**Calculated electronic permittivity and lattice parameter c for crystals of space group Cm**

In this exercise we look at 11 crystals of space group Cm. Their electronic permittivity and lattice parameter c were calculated with r2SCAN, using the unnamed code, and are listed in the table.

```
crystal     electronic relative permittivity  c (Å)
K2TaNbO6                                4.89   7.99
Pb4TeSO10                               4.13   7.27
ThZrTiO6                                4.58   7.15
Ga2AsP                                 10.35   6.81
Zn2SeS                                  5.85   6.41
Si2GeSn3N8                              6.34   5.99
Mg2AlGa3O8                              3.40   5.84
MgAlGaO4                                3.25   5.79
Mg2Al3GaO8                              3.09   5.75
Li3AlGa2O6                              3.19   5.44
Li3Al2GaO6                              3.03   5.41
```

On the whole, the lattice parameter c is larger where the electronic permittivity is higher. Compare Si2GeSn3N8 with Pb4TeSO10. The electronic permittivity of Si2GeSn3N8 is higher (6.34 against 4.13), while its lattice parameter c is smaller (5.99 Å against 7.27 Å). The electronic permittivity ranges from 3.03 for Li3Al2GaO6 to 10.35 for Ga2AsP.